Films with (11-20) faces: mean nearest-neighbour distance and density of states near the Fermi level

This brief covers 17 films with (11-20) faces. Their mean nearest-neighbour distance and density of states near the Fermi level, as listed in the table, were calculated with r2SCAN in VASP.

```
crystal         crystal structure   film  mean nearest-neighbour distance (Å)  DOS within 0.2 eV of the Fermi level (states/eV per atom)
V2SiC(11-20)                 R-3m  4.3 Å                                2.062                                                       0.49
TiNbC2(11-20)                R-3m  7.7 Å                                2.118                                                       0.32
GaInTe2(11-20)               R-3m  6.4 Å                                2.812                                                       0.24
TiTaSi2(11-20)               R-3m  7.1 Å                                2.501                                                       0.70
ScBC(11-20)              P6_3/mmc  5.8 Å                                1.890                                                       0.38
Cu2Ag(11-20)                P-3m1  6.7 Å                                2.495                                                       0.29
CaIn2(11-20)             P6_3/mmc  9.7 Å                                3.059                                                       0.63
NbP(11-20)                WC type  4.9 Å                                2.500                                                       0.98
NiIrSi4(11-20)               R-3m  7.8 Å                                2.360                                                       0.37
Ag3Pd(11-20)                P-6m2  5.6 Å                                2.746                                                       0.42
NaCu4S4(11-20)              P-3m1  7.5 Å                                2.248                                                       0.34
Ag(11-20)                    R-3m  5.7 Å                                2.810                                                       0.35
MoB2(11-20)                P6/mmm  6.0 Å                                1.931                                                       0.51
ZrNbC2(11-20)                R-3m  8.0 Å                                2.173                                                       0.27
V2AsC(11-20)             P6_3/mmc  4.6 Å                                2.106                                                       0.86
TaN(11-20)                WC type  7.3 Å                                2.144                                                       0.49
ZrVC2(11-20)                 R-3m  4.7 Å                                2.078                                                       0.47
```

The density of states near the Fermi level ranges from 0.24 states/eV per atom for GaInTe2(11-20) to 0.98 states/eV per atom for NbP(11-20). Comparing density of states near the Fermi level with mean nearest-neighbour distance across the table reveals no clear trend.